## A table of crystals of space group P6_3/mmc that contain carbon with their mean nearest-neighbour distance and density

Using the unnamed code with r2SCAN, the mean nearest-neighbour distance and density were calculated for each of 9 crystals of space group P6_3/mmc that contain carbon, and the table records the results.

| crystal | mean nearest-neighbour distance (Å) | density (g/cm³) |
|---|---|---|
| Hf2RuC | 2.405 | 12.924 |
| Ta3AlC2 | 2.301 | 12.446 |
| Nb2PbC | 2.419 | 10.159 |
| Hf3Al3C5 | 2.126 | 8.598 |
| Mo3SiC2 | 2.214 | 7.867 |
| AlMo3C2 | 2.227 | 7.552 |
| YbC6 | 1.612 | 5.702 |
| Ti4SiC3 | 2.182 | 4.592 |
| Al3SiC2 | 2.163 | 3.125 |

The table showed a tendency for the density to be higher in crystals whose mean nearest-neighbour distance was larger. This did not hold for AlMo3C2 and Hf3Al3C5. Although the mean nearest-neighbour distance was larger for AlMo3C2 (2.227 Å) than for Hf3Al3C5 (2.126 Å), the density of AlMo3C2 (7.552 g/cm³) was lower than that of Hf3Al3C5 (8.598 g/cm³). In this set, the mean nearest-neighbour distance ranged from 1.612 Å for YbC6 to 2.419 Å for Nb2PbC.